Crystals of space group P3m1 that contain beryllium: calculated formation energy and lattice parameter a

Using VASP 6.6.1 with PBE, we obtained the formation energy and lattice parameter a of 18 crystals of space group P3m1 that contain beryllium, listed below. The mean atomic mass is set by the formula, not by the calculations.

| crystal | formation energy (eV/atom) | mean atomic mass (u) | a (Å) |
|---|---|---|---|
| BeSiN2 | -1.060 | 16 | 2.894 |
| MgBeO2 | -2.530 | 16 | 3.023 |
| ZnBeO2 | -1.932 | 27 | 2.981 |
| NbCr3Be8 | -0.189 | 27 | 4.318 |
| Mg2BeAsP | -0.435 | 33 | 3.980 |
| Be3CdS4 | -0.834 | 33 | 3.593 |
| ZnBeS2 | -0.870 | 35 | 3.640 |
| Zn2Be2SeS3 | -0.812 | 40 | 3.698 |
| Be3HgS4 | -0.700 | 44 | 3.584 |
| Be3CdSe2S2 | -0.749 | 45 | 3.713 |
| ZnBeSe2 | -0.698 | 58 | 3.850 |
| Be2Cd2TeS3 | -0.525 | 58 | 3.905 |
| Zn2BeHgS4 | -0.606 | 59 | 3.819 |
| Zn3Be2Hg3S8 | -0.504 | 67 | 3.858 |
| BeCd2TeSe2 | -0.528 | 87 | 4.248 |
| BeCd2Te2Se | -0.439 | 95 | 4.345 |
| ZnBeCdTe3 | -0.361 | 95 | 4.339 |
| Be2CdHgTe4 | -0.233 | 105 | 4.323 |

The formation energy and the lattice parameter a broadly rise together: where the formation energy is higher, the lattice parameter a is mostly larger. For NbCr3Be8 and BeCd2Te2Se the pattern is reversed: NbCr3Be8 leads in formation energy (-0.189 eV/atom against -0.439 eV/atom), yet its lattice parameter a is smaller (4.318 Å against 4.345 Å).

We see the same departure for BeSiN2 compared with MgBeO2. The formation energy is higher for BeSiN2 (-1.060 eV/atom against -2.530 eV/atom), yet the lattice parameter a is smaller for BeSiN2 (2.894 Å against 3.023 Å). The series ZnBeO2 2.981 Å, ZnBeS2 3.640 Å, ZnBeSe2 3.850 Å shows a lattice parameter a that increases at every step down the group. The 5 crystals that contain tellurium have a mean lattice parameter a of 4.232 Å, compared with 3.612 Å for the rest. At the two ends of the lattice parameter a range sit BeCd2Te2Se, with 4.345 Å, and BeSiN2, with 2.894 Å.